The following table gives calculated values of the band gap and ionisation energy for 7 films that contain sodium. All calculations were carried out with PBE in VASP. Relaxation of the crystal structures had been carried out earlier, with PBEsol.

\begin{tabular}{lrrrr}
\hline
crystal & crystal structure & film & band gap (eV) & ionisation energy (eV) \\
\hline
Na3SbSe4(001) & I-43m & 7.4 Å & 1.64 & 5.9 \\
NaLiCl2(110) & P4/mmm & 13.4 Å & 5.38 & 6.7 \\
NaBiS2(11-20) & R-3m & 4.0 Å & 2.33 & 4.8 \\
Na2HCl(11-20) & R-3m & 5.6 Å & 3.04 & 4.6 \\
Na2CdCl4(010) & Pbam & 11.8 Å & 3.95 & 7.1 \\
NaLiS2(010) & C2/m & 11.4 Å & 1.15 & 4.7 \\
BaNaP(10-10) & P-62m & 20.4 Å & 0.56 & 2.3 \\
\hline
\end{tabular}

The highest ionisation energy in the table was that of Na2CdCl4(010), 7.1 eV, and the lowest was that of BaNaP(10-10), 2.3 eV. Crystals with a higher ionisation energy tended to have a larger band gap as well. An exception was found in Na3SbSe4(001) and Na2HCl(11-20). Although the ionisation energy was higher for Na3SbSe4(001) (5.9 eV) than for Na2HCl(11-20) (4.6 eV), the band gap of Na3SbSe4(001) was smaller: 1.64 eV against 3.04 eV. Splitting the table into the 3 crystals that contain chlorine and the rest gave mean values of the ionisation energy of 6.1 eV and 4.4 eV, respectively.